Calculated mean nearest-neighbour distance, maximum zone-centre phonon frequency without LO shift, minimum optical phonon frequency and density for crystals that contain hafnium

The table below lists the mean nearest-neighbour distance, maximum zone-centre phonon frequency without LO shift, minimum optical phonon frequency and density of 13 crystals that contain hafnium. All values were calculated with PET-MAD-S 1.6 in UPET 0.3.1.

| crystal | mean nearest-neighbour distance (Å) | max. phonon at Γ, no LO shift (cm⁻¹) | min. optical phonon at Γ (cm⁻¹) | density (g/cm³) |
|---|---|---|---|---|
| HfBe2 (P6/mmm) | 2.35 | 582.8 | 381 | 8.29 |
| Hf2N2O (I4/mmm) | 2.03 | 770.2 | 157 | 7.64 |
| ZrHfTi2N4 (Pmm2) | 2.18 | 682.0 | 156 | 8.20 |
| Hf2Pd (antifluorite) | 2.77 | 164.6 | 150 | 11.75 |
| HfTaMo4 (Cmmm) | 2.75 | 261.1 | 132 | 12.19 |
| HfTiN2 (Pmmn) | 2.18 | 574.0 | 111 | 10.05 |
| Hf3C2N (C2/m) | 2.29 | 667.7 | 106 | 12.99 |
| Hf2AlCu (Heusler) | 2.84 | 310.8 | 98 | 10.56 |
| HfNb2MoC4 (C2/m) | 2.22 | 672.8 | 76 | 9.38 |
| HfSnS4 (P-4m2) | 2.49 | 393.7 | 52 | 5.39 |
| Hf3Ge3N8 (Pm) | 1.90 | 905.2 | 49 | 7.21 |
| BaLu2Hf (P-6m2) | 3.27 | 124.0 | 13 | 9.12 |
| Ba2ZrHfSe6 (P-3m1) | 2.85 | 264.0 | -44 | 5.89 |

The mean nearest-neighbour distance and the maximum zone-centre phonon frequency without LO shift tend to run in opposite directions here. Where the mean nearest-neighbour distance is larger, the maximum zone-centre phonon frequency without LO shift is mostly lower. Compare Hf3C2N with HfTiN2: the mean nearest-neighbour distance of Hf3C2N is larger (2.29 Å against 2.18 Å), while its maximum zone-centre phonon frequency without LO shift is higher (667.7 cm⁻¹ against 574.0 cm⁻¹). This runs against the tendency. Comparing Hf2AlCu with HfTaMo4 gives one more exception: Hf2AlCu has a larger mean nearest-neighbour distance, 2.84 Å against 2.75 Å, yet a higher maximum zone-centre phonon frequency without LO shift, 310.8 cm⁻¹ against 261.1 cm⁻¹. The 5 crystals that contain nitrogen have a mean maximum zone-centre phonon frequency without LO shift of 719.8 cm⁻¹. For the others the mean is 346.7 cm⁻¹. The highest maximum zone-centre phonon frequency without LO shift in the table belongs to Hf3Ge3N8 (905.2 cm⁻¹). The lowest maximum zone-centre phonon frequency without LO shift belongs to BaLu2Hf (124.0 cm⁻¹).

The frequencies in this table follow the common convention that imaginary values are printed with a minus sign. Whenever one appears, the structure it belongs to is not stable in this form. It should be kept in mind that not every crystal listed here is known to be makeable. Some have so far been studied only in calculations.